**Hydrogen interstitials in crystals that contain oxygen and their maximum shift of a host atom and defect formation energy**

For this table we took 9 hydrogen interstitials in crystals that contain oxygen and ran PET-OMat-S calculations in UPET to get their maximum shift of a host atom and defect formation energy.

```
crystal,crystal structure,defect,max. shift of a host atom (Å),defect formation energy (eV)
LiNbO3,R-3,"H interstitial, cell of 41 atoms",0.38,0.097
ZrHfTi2O8,P2,"H interstitial, cell of 37 atoms",0.40,0.218
ScInSiGeO7,P1,"H interstitial, cell of 34 atoms",0.79,0.383
YTaSi2O8,I-4m2,"H interstitial, cell of 37 atoms",0.52,0.572
YNbO4,P2/c,"H interstitial, cell of 25 atoms",0.24,0.947
ZrHf2TiO8,I-4,"H interstitial, cell of 25 atoms",0.30,1.775
TiO2,Pnma,"H interstitial, cell of 25 atoms",0.03,2.277
BaTiO3,P4mm,"H interstitial, cell of 41 atoms",0.20,3.046
Al2O3,R-3c,"H interstitial, cell of 41 atoms",0.05,3.571
```

Of all the crystals, the H interstitial in ScInSiGeO7 had the largest maximum shift of a host atom, 0.79 Å, and the H interstitial in TiO2 had the smallest maximum shift of a host atom, 0.03 Å. We saw defect formation energy run against maximum shift of a host atom in the main, so that a larger maximum shift of a host atom usually went with a lower defect formation energy. One exception was the H interstitial in ScInSiGeO7 against the H interstitial in LiNbO3. The H interstitial in ScInSiGeO7 had the larger maximum shift of a host atom (0.79 Å against 0.38 Å), yet its defect formation energy was higher, 0.383 eV against 0.097 eV. We treated the defects as neutral. Their energies assumed that atoms were exchanged with the pure elements.